Calculated maximum gap near the Fermi level and maximum atomic spin moment of point defects in crystals that contain silicon

In the table, 9 point defects in crystals that contain silicon appear with their maximum gap near the Fermi level and maximum atomic spin moment. Each value was calculated with HSE06+D3(BJ) in VASP 6.6.1. The structures used here had first been relaxed with a different method, r2SCAN.

```
crystal     crystal structure                                      defect  max. gap near the Fermi level (eV)  max. spin moment of an atom (μB)
SnSiO4                   Cmmm                Si vacancy, cell of 23 atoms                                 2.9                               0.6
Si3SnC4                 P-43m                  Al-doped, cell of 64 atoms                                 2.1                               0.0
MgZnSiO4                 Imma                Si vacancy, cell of 27 atoms                                 2.5                               0.4
Mg3ZnSi4N8                 P1                                     6.25% O                                 3.2                               0.2
MgSiAs2                 I-42d                As vacancy, cell of 31 atoms                                 0.4                               0.1
Si3Ge3N8                   C2                  In-doped, cell of 28 atoms                                 2.6                               0.5
SiGe5N8                    Pm                                      10% In                                 2.3                               0.5
Al2SiO5                  Pnma  Al vacancy (4-fold site), cell of 31 atoms                                 4.1                               0.7
SiC               zinc blende                  Ga-doped, cell of 32 atoms                                 2.0                               0.1
```

Crystals with a larger maximum gap near the Fermi level mostly had a larger maximum atomic spin moment as well, though the tendency was not strict. One exception was Mg3ZnSi4N8 with 6.25% O. Its maximum gap near the Fermi level of 3.2 eV was larger than the 2.3 eV of SiGe5N8 with 10% In, but its maximum atomic spin moment of 0.2 μB was smaller than the 0.5 μB of SiGe5N8 with 10% In. Reading down the column, we found the largest maximum atomic spin moment for the Al vacancy in Al2SiO5 (0.7 μB) and the smallest maximum atomic spin moment for Al-doped Si3SnC4 (0.0 μB).